# Calculated values: band gap and ionisation energy of films that contain indium

This table covers 9 films that contain indium. Their band gap and ionisation energy were obtained from calculations with PBEsol+D3(BJ) in SIESTA 5.4.2. The geometries used here come from an earlier relaxation with r2SCAN.

| crystal | crystal structure | film | band gap (eV) | ionisation energy (eV) |
|---|---|---|---|---|
| AlIn2Sb3(100) | I-4m2 | 4.5 Å | 1.2 | 4.799 |
| InCdSbS(11-20) | R3m | 8.8 Å | 1.3 | 5.061 |
| GaInS3(11-20) | R3c | 9.5 Å | 1.1 | 6.263 |
| In5Sb2AsP2(11-20) | R3m | 8.7 Å | 1.0 | 4.810 |
| Ga2InSb3(100) | I-4m2 | 8.9 Å | 0.6 | 4.436 |
| In5Sb2P3(100) | Imm2 | 4.3 Å | 1.6 | 5.099 |
| Al2GaInSb2P2(010) | Cm | 4.1 Å | 1.7 | 5.225 |
| Al2InSb3(100) | Imm2 | 6.7 Å | 0.2 | 4.757 |
| AlIn2P2N(11-20) | P3m1 | 3.8 Å | 1.9 | 5.477 |

In most pairs of crystals, the one whose band gap is larger also has the higher ionisation energy. One departure from the trend concerns In5Sb2P3(100) and GaInS3(11-20). The band gap is 1.6 eV for In5Sb2P3(100) and 1.1 eV for GaInS3(11-20), while the ionisation energy is 5.099 eV and 6.263 eV respectively, so the ionisation energy of In5Sb2P3(100) is lower. GaInS3(11-20) shows the highest ionisation energy in the table (6.263 eV), while Ga2InSb3(100) shows the lowest ionisation energy (4.436 eV).